**Calculated product of resistivity and mean free path and Debye temperature of crystals of two elements**

This section treats 14 crystals of two elements. The table gives their product of resistivity and mean free path and Debye temperature, each computed with PBEsol in GPAW.

| crystal | structure | resistivity × mean free path (×10⁻¹⁶ Ω m²) | elastic Debye temperature (K) |
|---|---|---|---|
| MnRh | CsCl type | 7.5 | 436 |
| SrLi3 | Fm-3m | 12.9 | 108 |
| NbMo3 | Cmmm | 7.5 | 440 |
| TiMo3 | Cmmm | 6.8 | 433 |
| AlRu | CsCl type | 5.6 | 528 |
| NbRh3 | Cu3Au type | 9.4 | 510 |
| AgPt | P4/mmm | 8.2 | 239 |
| Nb3Mo | Fm-3m | 4.9 | 268 |
| AlRh | CsCl type | 16.9 | 483 |
| Pd3Pt | Cu3Au type | 4.3 | 274 |
| Ga2Pt | antifluorite | 8.1 | 194 |
| YRh | CsCl type | 14.4 | 266 |
| V2Al | I4/mmm | 10.6 | 599 |
| NbMo3 | Fm-3m | 7.0 | 446 |

Across the table, the Debye temperature and the product of resistivity and mean free path vary without a recognizable pattern. Consider Nb3Mo and YRh. Their Debye temperature nearly coincides at 268 K and 266 K, while the product of resistivity and mean free path takes the distinct values 4.9 ×10⁻¹⁶ Ω m² and 14.4 ×10⁻¹⁶ Ω m².